## Table: distance to the site's neighbours and change in volume per atom for tungsten-doped crystals

The distance to the site's neighbours and change in volume per atom of 16 tungsten-doped crystals follow, all computed in UPET 0.3.1 with PET-OMat-S.

| crystal | crystal structure | defect | mean distance to neighbours (Å) | change in volume (%) |
|---|---|---|---|---|
| BaMoO4 | I4_1/a | W-doped, cell of 24 atoms | 1.8219 | 0.407 |
| LiIO3 | P6_3 | W-doped, cell of 30 atoms | 1.8220 | 3.853 |
| BiVO4 | I4_1/a | W-doped, cell of 24 atoms | 1.8773 | 1.573 |
| NaLiNb2O6 | R3 | W-doped, cell of 40 atoms | 1.8820 | −0.494 |
| CsSbO3 | cubic perovskite | W-doped, cell of 40 atoms | 1.9887 | 1.030 |
| Sr2TiO4 | I4/mmm | W-doped, cell of 63 atoms | 1.9937 | 0.877 |
| LiNbZnO4 | P4_322 | W-doped, cell of 28 atoms | 2.0172 | −0.214 |
| Nb2C | CdI2 type | W-doped, cell of 27 atoms | 2.1507 | −0.733 |
| Hf2Ti2NbN5 | R3m | W-doped, cell of 40 atoms | 2.2096 | −0.427 |
| Zr2Ta5C7 | C2/m | W-doped, cell of 28 atoms | 2.2551 | −0.522 |
| VFeBi | half-Heusler | W-doped, cell of 24 atoms | 2.5399 | 0.669 |
| TaNb3As2P2 | Cm | W-doped, cell of 24 atoms | 2.5549 | −0.881 |
| HfTi3Si4 | Pm | W-doped, cell of 32 atoms | 2.6403 | −1.551 |
| TiNbSi4 | F222 | W-doped, cell of 36 atoms | 2.6881 | −0.775 |
| NbCo2 | cubic Laves | W-doped, cell of 24 atoms | 2.7900 | −0.589 |
| Zr3Hf | P6_3/mmc | W-doped, cell of 24 atoms | 3.1358 | −1.494 |

The change in volume per atom ranges from −1.551 % for W-doped HfTi3Si4 to 3.853 % for W-doped LiIO3. Crystals with a larger distance to the site's neighbours tend to have a smaller change in volume per atom.

Compare W-doped VFeBi with W-doped NaLiNb2O6: the distance to the site's neighbours of W-doped VFeBi is larger at 2.5399 Å (against 1.8820 Å), but its change in volume per atom of 0.669 % is larger than the −0.494 % of W-doped NaLiNb2O6. The change in volume per atom of W-doped BaMoO4, 0.407 %, differs clearly from that of W-doped LiIO3, 3.853 %, although their distances to the site's neighbours are close (1.8219 Å and 1.8220 Å).